# Table of mean nearest-neighbour distance, refractive index and formation energy for crystals that contain selenium

This table reports the mean nearest-neighbour distance, refractive index and formation energy of 16 crystals that contain selenium, calculated with r2SCAN using the unnamed code. No calculation is involved in the mean atomic mass, which follows from the composition given by the formula.

| crystal | structure | mean nearest-neighbour distance (Å) | mean atomic mass (u) | long-wavelength refractive index | formation energy (eV/atom) |
|---|---|---|---|---|---|
| CaMg5Se6 | Cm | 2.5881 | 53.0 | 2.04 | -1.54 |
| MgZnSeS | Cc | 2.4027 | 50.2 | 2.20 | -1.23 |
| Mg6SeS5 | P-62m | 2.5919 | 32.1 | 2.25 | -1.62 |
| MgCd2Se2S | I-4m2 | 2.5645 | 73.2 | 2.30 | -1.01 |
| MgAlGaSe4 | I-4 | 2.4293 | 62.4 | 2.31 | -1.05 |
| MgCd3Se2S2 | Cmm2 | 2.5269 | 72.9 | 2.32 | -0.98 |
| TeSeO6 | R-3 | 1.8128 | 37.8 | 2.32 | -0.55 |
| GeSnSeS3 | P1 | 2.2792 | 61.1 | 2.34 | -0.41 |
| Zn2AlAgSe2S2 | Fmm2 | 2.3548 | 61.0 | 2.42 | -0.86 |
| TaCu3Se2S2 | Cmm2 | 2.3506 | 74.2 | 2.49 | -0.67 |
| BeCd2Se3 | Cc | 2.3782 | 78.5 | 2.51 | -0.79 |
| MgZn3Te2Se2 | C2 | 2.5278 | 79.2 | 2.54 | -0.82 |
| AlGa3Hg2Se4 | Cm | 2.7015 | 95.3 | 2.57 | -0.56 |
| MgCu2SiSe3S | Cm | 2.2790 | 56.1 | 2.62 | -0.69 |
| Zn3Be3Te4Se2 | P1 | 2.3868 | 74.3 | 2.64 | -0.59 |
| Pb4Se3S | P-6m2 | 2.9641 | 137.2 | 3.08 | -0.56 |

Of all entries, CaMg5Se6 has the lowest refractive index at 2.04, whereas Pb4Se3S reaches 3.08, the highest refractive index listed. There is a general tendency for the refractive index to be higher where the mean atomic mass is higher. An exception is MgCd2Se2S: its mean atomic mass (73.2 u) is higher than that of MgCu2SiSe3S (56.1 u), yet its refractive index, 2.30, is lower than that of MgCu2SiSe3S (2.62). A further counterexample is given by MgCd3Se2S2 relative to Zn2AlAgSe2S2. Here the higher mean atomic mass belongs to MgCd3Se2S2 (72.9 u vs. 61.0 u), and yet MgCd3Se2S2 has a lower refractive index, 2.32 as opposed to 2.42. Splitting the table into the 8 crystals that contain magnesium and the rest gives mean values of refractive index of 2.32 and 2.55, respectively.